## Point defects in crystals that contain osmium: substitution energy and change in volume per atom

I ran MACE-MPA-0 calculations in MACE for 8 point defects in crystals that contain osmium, and the table collects their substitution energy and change in volume per atom.

| crystal | crystal structure | defect | substitution energy (eV) | change in volume (%) |
|---|---|---|---|---|
| OsB2 | Pmmn | Pt-doped, cell of 24 atoms | 1.21 | 1.23 |
| CsOs2O6 | Fd-3m | H-doped, cell of 36 atoms | 2.19 | -0.30 |
| LaOs4P12 | Im-3 | Te-doped, cell of 34 atoms | 1.53 | 2.12 |
| HfOs2 | P6_3/mmc | Zr-doped, cell of 36 atoms | 0.08 | 0.09 |
| ScOs2 | P6_3/mmc | Ti-doped, cell of 36 atoms | 0.59 | -0.53 |
| SrCaOsH6 | F-43m | Ru-doped, cell of 36 atoms | -0.15 | -0.10 |
| OsSb2 | Pnnm | Ta-doped, cell of 24 atoms | 0.14 | 1.51 |
| LiAgOs2O6 | R32 | C-doped, cell of 40 atoms | 2.66 | 0.80 |

Change in volume per atom ranges from -0.53 % for Ti-doped ScOs2 up to 2.12 % for Te-doped LaOs4P12. Knowing the change in volume per atom of a crystal here tells you little about its substitution energy.